Table of density of states near the Fermi level and work function for films that contain zirconium

For 11 films that contain zirconium, the density of states near the Fermi level and work function were calculated with LDA, using Quantum ESPRESSO, and the results are collected in the table. The structures used here had been relaxed beforehand with a different method, PBE.

| crystal | crystal structure | film | DOS within 0.2 eV of the Fermi level (states/eV per atom) | work function (eV) |
|---|---|---|---|---|
| ZrC(001) | rock salt | 9.4 Å | 0.16 | 4.27 |
| ZrN(001) | rock salt | 13.8 Å | 0.31 | 2.71 |
| Zr2HfN3(001) | I4/mmm | 20.6 Å | 0.35 | 2.52 |
| ZrSi(001) | Cmcm | 17.0 Å | 0.38 | 3.82 |
| ZrNbN2(11-20) | P-6m2 | 9.2 Å | 0.58 | 4.03 |
| ZrAl3(100) | – | 8 Å, Al at the surface | 0.70 | 4.37 |
| Zr2Al3Ir3(100) | – | 8 Å, Ir at the surface | 0.71 | 4.48 |
| Zr2Hf3W5C5(11-20) | – | 8 Å, Zr at the surface | 0.72 | 3.62 |
| ZrTiSi4(010) | Amm2 | 5.4 Å | 0.83 | 4.61 |
| Zr2Au(100) | I4/mmm | 8.3 Å | 1.07 | 3.75 |
| Zr2Al(101) | I4/mcm | 16.9 Å | 1.15 | 3.88 |

The density of states near the Fermi level spans from 0.16 states/eV per atom for ZrC(001) to 1.15 states/eV per atom for Zr2Al(101). Sorting by work function does not put the density of states near the Fermi level values into any recognisable order. Although ZrSi(001) (3.82 eV) and Zr2Al(101) (3.88 eV) hardly differ in work function, the density of states near the Fermi level is 0.38 states/eV per atom for the first and 1.15 states/eV per atom for the second.